Crystals of space group P6_3/mmc that contain carbon: lattice parameter a, density and c/a ratio from calculation

All values of lattice parameter a, density and c/a ratio in this table come from PBEsol calculations performed with the unnamed code on 6 crystals of space group P6_3/mmc that contain carbon.

```
crystal  a (Å)  density (g/cm³)    c/a
Al3BC    3.485             2.85  3.300
V2AsC    3.070             6.80  3.680
Ti2GeC   3.053             5.76  4.221
Cr2GaC   2.832             7.17  4.373
AlCr2C   2.812             5.50  4.481
Ti3GeC2  3.065             5.54  5.775
```

There is a general tendency for the c/a ratio to be smaller where the lattice parameter a is larger. One deviation concerns Ti3GeC2 and Cr2GaC, where the lattice parameter a is larger for Ti3GeC2 (3.065 Å, compared with 2.832 Å for Cr2GaC) but the c/a ratio of Ti3GeC2 (5.775) is larger than that of Cr2GaC (4.373). Across the table, the lattice parameter a ranges from 2.812 Å for AlCr2C to 3.485 Å for Al3BC. The crystals Ti2GeC and Ti3GeC2 have almost the same lattice parameter a, 3.053 Å and 3.065 Å, but clearly different values of c/a ratio, 4.221 and 5.775.